Calculated density and transverse speed of sound of crystals that contain mercury

The density and transverse speed of sound of 15 crystals that contain mercury were calculated with MACE-MPA-0 in MACE and are tabulated below.

| crystal | density (g/cm³) | transverse speed of sound (km/s) |
|---|---|---|
| Ta2CuHgO6 (R32) | 9.7 | 2.28 |
| YHg (CsCl type) | 9.3 | 1.60 |
| Y4CdAgHg2 (R-3m) | 7.9 | 1.83 |
| HgSnPb2Te4 (P2/m) | 7.8 | 1.20 |
| BeHg2Te3 (P3m1) | 6.9 | 1.49 |
| Mg2In2HgSn (Pm) | 6.7 | 0.97 |
| Mg2ZnHgO4 (P4mm) | 6.6 | 2.42 |
| Cd2Hg3Te3Se2 (Cm) | 6.6 | 1.43 |
| CdHg2S3 (P3m1) | 6.3 | 1.54 |
| RbCd3HgAs3 (Pmm2) | 6.2 | 1.16 |
| Zn3CdHg2S6 (Cm) | 5.3 | 2.01 |
| Zn2CdHgS4 (P-42m) | 5.1 | 2.11 |
| CaLi4HgSn2 (R-3m) | 5.0 | 1.91 |
| Cs2Y2Hg2SeS5 (Amm2) | 4.9 | 1.72 |
| MgHgS2 (P-4m2) | 4.8 | 1.90 |

Across the table, transverse speed of sound does not follow density in any evident way. The density of Mg2In2HgSn (6.7 g/cm³) is close to that of Mg2ZnHgO4 (6.6 g/cm³), while the transverse speed of sound is 0.97 km/s and 2.42 km/s respectively. The 5 crystals that contain sulfur have a mean density of 5.3 g/cm³, the others one of 7.3 g/cm³. Of the crystals listed, Ta2CuHgO6 has the highest density (9.7 g/cm³) and MgHgS2 the lowest density (4.8 g/cm³).

Whether each of these crystals can be made is not shown by such calculations. Some of them exist only on paper.